### Point defects in crystals that contain vanadium compared by change in volume per atom and density of states near the Fermi level

These 11 point defects in crystals that contain vanadium are listed with their change in volume per atom and density of states near the Fermi level, which we calculated with PBEsol in VASP 6.6.1.

| crystal | crystal structure | defect | change in volume (%) | DOS within 0.4 eV of the Fermi level (states/eV per atom) |
|---|---|---|---|---|
| VB2 | P6/mmm | P-doped, cell of 24 atoms | 4.0 | 0.450 |
| Ti3VAl2C2 | P3m1 | 25% N | −0.8 | 0.464 |
| ZrV2 | I4_1/amd | 12.5% Hf, −1.2% biaxial strain in the (001) plane | −0.2 | 1.760 |
| HfTiV2O8 | Pm | 6.25% Cl | 1.9 | 0.275 |
| NbVO4 | P-42_1m | 6.25% H | 0.6 | 0.389 |
| VO2 | P4_2/mnm | Ta-doped, +1.6% biaxial strain in the (001) plane, cell of 24 atoms | 2.3 | 0.470 |
| NbVCO | R3m | 14.3% P | 3.5 | 0.496 |
| VC | rock salt | S-doped, cell of 32 atoms | 3.5 | 0.487 |
| VAlC2 | P3m1 | W-doped, +2% biaxial strain in the (0001) plane, cell of 32 atoms | 0.8 | 0.356 |
| Zr2V3Fe | R-3m | Ti-doped, cell of 24 atoms | −1.3 | 0.981 |
| VWN2 | P-6m2 | 16.7% Co | 0.1 | 0.433 |

There is no clear pattern between density of states near the Fermi level and change in volume per atom across these crystals. Compare Ti3VAl2C2 with 25% N and Ta-doped VO2: the density of states near the Fermi level is almost equal (0.464 states/eV per atom against 0.470 states/eV per atom), the change in volume per atom is not (−0.8 % against 2.3 %).